12 point defects in crystals that contain selenium listed. Their change in volume per atom and distance to the site's neighbours were calculated with r2SCAN+rVV10, run in VASP 6.6.1.

| crystal | crystal structure | defect | change in volume (%) | mean distance to neighbours (Å) |
|---|---|---|---|---|
| GeSe | Pnma | 25% Pt | -6.682 | 2.445 |
| Ge4TeSeS2 | Pm | 25% Ga | -2.846 | 2.508 |
| PtSn3Se8 | P-3m1 | 4.17% As | -2.025 | 2.695 |
| ZrHf2Se4S2 | P3m1 | Mo-doped, cell of 36 atoms | -1.925 | 2.536 |
| InSe | R3m | Re-doped, cell of 28 atoms | -1.156 | 2.458 |
| W3MoTe5Se3 | Pm | As-doped, cell of 24 atoms | -0.841 | 2.561 |
| W4Te5Se3 | Pm | 20% Sb | -0.822 | 2.788 |
| NbW3Se8 | Pmm2 | Mo-doped, cell of 24 atoms | 0.078 | 2.543 |
| TaWSe4 | P-6m2 | Mo-doped, cell of 24 atoms | 0.097 | 2.552 |
| Mo4Te5Se3 | Pm | 12.5% Al | 3.513 | 2.664 |
| Ge4Se3S | Pm | 16.7% Bi | 4.024 | 2.872 |
| MoSe2 | P6_3/mmc | 25% Ca | 5.629 | 2.882 |

Sorting by distance to the site's neighbours roughly sorts by change in volume per atom too. A larger distance to the site's neighbours mostly goes with a larger change in volume per atom. PtSn3Se8 with 4.17% As and Mo-doped NbW3Se8 go against this. Distance to the site's neighbours: 2.695 Å for PtSn3Se8 with 4.17% As, 2.543 Å for Mo-doped NbW3Se8. Change in volume per atom: -2.025 % for PtSn3Se8 with 4.17% As, 0.078 % for Mo-doped NbW3Se8. So PtSn3Se8 with 4.17% As has the larger distance to the site's neighbours but the smaller change in volume per atom. W4Te5Se3 with 20% Sb and Mo-doped TaWSe4 are another exception. W4Te5Se3 with 20% Sb has the larger distance to the site's neighbours (2.788 Å against 2.552 Å), but its change in volume per atom is smaller (-0.822 % against 0.097 %). GeSe with 25% Pt and Re-doped InSe have nearly the same distance to the site's neighbours (2.445 Å and 2.458 Å). Their changes in volume per atom differ clearly: -6.682 % and -1.156 %.